For 11 crystals that contain nitrogen I calculated the densities of states near the Fermi level with r2SCAN+rVV10, running the calculations in VASP. The table lists the results. All structures come from an earlier relaxation with PBEsol, and I used them as they were. The column with the mean atomic mass comes from the formulas, not from the calculations.

| crystal | mean atomic mass (u) | DOS within 0.2 eV of the Fermi level (states/eV per atom) |
|---|---|---|
| Cr2N (P-31m) | 39 | 0.95 |
| TiRuCN (P4/mmm) | 44 | 0.74 |
| RuMoN2 (P6_3/mmc) | 56 | 0.72 |
| TaVN2 (P4/mmm) | 65 | 0.70 |
| CrMoN2 (P3m1) | 44 | 0.50 |
| Ti3Nb2N5 (Immm) | 40 | 0.43 |
| NbMoN2 (Pmm2) | 54 | 0.38 |
| TiNbCN (R3m) | 42 | 0.33 |
| Hf2NbN3 (P-3m1) | 82 | 0.30 |
| Zr4C3N (R-3m) | 52 | 0.15 |
| GaB2SbN2 (P3m1) | 40 | 0.15 |

Across this table, the density of states near the Fermi level shows no clear dependence on the mean atomic mass.